Each row of the table belongs to one of 9 crystals that contain sulfur and gives minimum optical phonon frequency and formation energy, calculated with MACE-MPA-0 in MACE.

<table>
<tr><th>crystal</th><th>structure</th><th>min. optical phonon at Γ (cm⁻¹)</th><th>formation energy (eV/atom)</th></tr>
<tr><td>Zn2HgSe2S</td><td>Imm2</td><td>31</td><td>−0.5424</td></tr>
<tr><td>CoNiPbS4</td><td>Cm</td><td>50</td><td>−0.2235</td></tr>
<tr><td>HfSnS4</td><td>P-4m2</td><td>50</td><td>−0.7416</td></tr>
<tr><td>GaCuS2</td><td>P3m1</td><td>67</td><td>−0.5080</td></tr>
<tr><td>LaFePS</td><td>P4/nmm</td><td>86</td><td>−1.0973</td></tr>
<tr><td>LaNbS4</td><td>I-4m2</td><td>−203</td><td>−1.1506</td></tr>
<tr><td>LiLu4AlS8</td><td>F-43m</td><td>44</td><td>−1.8055</td></tr>
<tr><td>TlSbS3</td><td>Pnma</td><td>20</td><td>−0.1375</td></tr>
<tr><td>AlAgSeS</td><td>I2_12_12_1</td><td>26</td><td>−0.6902</td></tr>
</table>

With −0.1375 eV/atom, TlSbS3 has the highest formation energy in the table, while LiLu4AlS8 has the lowest, −1.8055 eV/atom. The formation energy does not follow the minimum optical phonon frequency in any clear way across these crystals. Negative values in the table of phonon frequencies are to be read as imaginary frequencies, and they show that the structure is not stable in this form.